Isotopically pure lattice thermal conductivity at 300 K, linear thermal expansion coefficient at 300 K, Grüneisen parameter and volume per atom of crystals of two elements

The following table gathers 6 crystals of two elements. For each of them, the isotopically pure lattice thermal conductivity at 300 K, linear thermal expansion coefficient at 300 K, Grüneisen parameter and volume per atom were obtained by calculation with PBEsol in VASP 6.6.1.

| crystal | lattice thermal conductivity at 300 K, single isotopes (W/(m K)) | linear thermal expansion at 300 K (×10⁻⁶/K) | Grüneisen parameter at 300 K | volume per atom (Å³) |
|---|---|---|---|---|
| K2Se (antifluorite) | 2.70 | 27.72 | 1.324 | 36.9 |
| Al2Se3 (R-3c) | 6.17 | 9.87 | 1.277 | 20.4 |
| SrTe (rock salt) | 9.52 | 15.25 | 1.454 | 36.2 |
| CdS (P6_3mc) | 12.20 | 3.47 | 0.415 | 24.8 |
| Al2O3 (C2/m) | 36.01 | 4.24 | 0.857 | 9.4 |
| SiGe (P-6m2) | 85.76 | 3.80 | 0.549 | 21.2 |

As a broad tendency, the crystals with the larger Grüneisen parameter are also those with the larger linear thermal expansion coefficient at 300 K, but the tendency admits exceptions. One departure from the rule is found in SrTe, whose Grüneisen parameter of 1.454 is larger than the 1.324 of K2Se, while its linear thermal expansion coefficient at 300 K of 15.25 ×10⁻⁶/K is smaller than the 27.72 ×10⁻⁶/K of K2Se.